For 13 crystals that contain lead I computed the formation energies with LDA. The calculations were carried out in Quantum ESPRESSO, and the table summarizes the results. The mean atomic mass column requires no calculation, as it is determined by the formula of each crystal.

```
crystal             mean atomic mass (u)  formation energy (eV/atom)
Sr3Ti2PbO9 (P-3m1)                  47.3                       -3.02
CaVPbO4 (I4mm)                      51.7                       -2.53
CaRu2PbO6 (I-42m)                   54.5                       -1.72
MgCdPbO4 (Imma)                     58.3                       -1.69
Sr2HfPbO6 (Fm-3m)                   65.7                       -2.84
Zr3HfPb4S12 (Pm)                    83.3                       -1.27
Ge9Pb (R3m)                         86.1                        0.09
ZrHfPb2S6 (Pmc2_1)                  87.6                       -1.28
CdPbS2 (R3m)                        95.9                       -0.47
Nb6SiPb (Pm-3)                      99.1                       -0.15
ScPb3S4 (Pm-3m)                     99.3                       -0.81
GeSn5Pb4 (Imm2)                    149.5                        0.17
CoAuPb4 (I422)                     180.8                        0.15
```

The calculated formation energy is lowest for Sr3Ti2PbO9, with -3.02 eV/atom, and highest for GeSn5Pb4, with 0.17 eV/atom. The formation energy and the mean atomic mass broadly go together in this table. A higher formation energy usually comes with a higher mean atomic mass. An exception is Ge9Pb: its formation energy of 0.09 eV/atom is higher than that of ScPb3S4 (-0.81 eV/atom), but its mean atomic mass is lower, 86.1 u compared with 99.3 u. The comparison of CaRu2PbO6 with Sr2HfPbO6 runs against the tendency too: the formation energy is higher for CaRu2PbO6 (-1.72 eV/atom) than for Sr2HfPbO6 (-2.84 eV/atom), but the mean atomic mass of CaRu2PbO6 (54.5 u) is lower than the 65.7 u I calculate for Sr2HfPbO6. Of the crystals in the table, 5 contain oxygen. Their formation energy averages -2.36 eV/atom, against -0.45 eV/atom for all others.